# Point defects in crystals that contain oxygen and their maximum gap near the Fermi level and distance to the site's neighbours

Each row of the table is one of 16 point defects in crystals that contain oxygen. The columns give the maximum gap near the Fermi level and distance to the site's neighbours. These are results of PBEsol calculations in the unnamed plane-wave code.

```
crystal     crystal structure                                                              defect  max. gap near the Fermi level (eV)  mean distance to neighbours (Å)
ScInCu2O4               P-3m1  Sn-doped, −1% biaxial strain in the (0001) plane, cell of 32 atoms                                0.26                            2.115
BSbO4                I4_1/amd                                                            12.5% Mo                                1.78                            2.059
MgCdSiSnO6                 R3                                          Cu-doped, cell of 40 atoms                                1.39                            2.161
Bi2SeO2                I4/mmm                                          Au-doped, cell of 25 atoms                                0.60                            2.546
Ag2O3                    Fdd2                                          Pb-doped, cell of 30 atoms                                0.36                            2.185
YAlO3                     R32                                          Mg-doped, cell of 40 atoms                                4.13                            2.140
Sr3Al2O6               I4/mmm                                           S-doped, cell of 44 atoms                                1.47                            2.210
ZnGaNO                 Pca2_1                                           P-doped, cell of 32 atoms                                1.05                            2.231
SiO2                 P4_12_12                                                              25% Fe                                2.21                            1.768
LaCuO2                   R-3m                                           S-doped, cell of 32 atoms                                2.22                            1.991
Mg5ZnO6                  Amm2                                                               5% Li                                2.42                            2.096
MgZn6CdO8                  Cm                                                            5.56% Al                                0.79                            1.809
K3TaO8                  I-42m                                          Cs-doped, cell of 24 atoms                                3.28                            2.868
RbCOF3                 P2_1/c                                                            12.5% Ca                                5.85                            3.028
Ta2O5                    Pmmn                                                            12.5% Sn                                2.19                            2.054
MgSiO3                   Cmcm                                          Bi-doped, cell of 30 atoms                                2.61                            2.294
```

In this table the distance to the site's neighbours and the maximum gap near the Fermi level show no clear relation.